# Product of resistivity and mean free path and density of states near the Fermi level of crystals of the CsCl type

For 10 crystals of the CsCl type we computed the product of resistivity and mean free path and density of states near the Fermi level with LDA in SIESTA 5.4.2, and the results are collected in the table.

| crystal | resistivity × mean free path (×10⁻¹⁶ Ω m²) | DOS within 0.2 eV of the Fermi level (states/eV per atom) |
|---|---|---|
| AlRu | 5.5 | 0.77 |
| NbMo | 6.0 | 0.55 |
| AlNi | 7.2 | 0.40 |
| ZnAu | 8.0 | 0.22 |
| MgAu | 8.6 | 0.27 |
| MgAg | 8.9 | 0.27 |
| ScCu | 9.3 | 0.63 |
| MgSc | 9.8 | 1.23 |
| ScAg | 10.2 | 0.83 |
| AlCo | 16.1 | 0.40 |

Knowing the product of resistivity and mean free path of a crystal in this table tells you little about its density of states near the Fermi level. Sorted from the largest product of resistivity and mean free path to the smallest product of resistivity and mean free path, the list starts with AlCo at 16.1 ×10⁻¹⁶ Ω m² and ends with AlRu at 5.5 ×10⁻¹⁶ Ω m².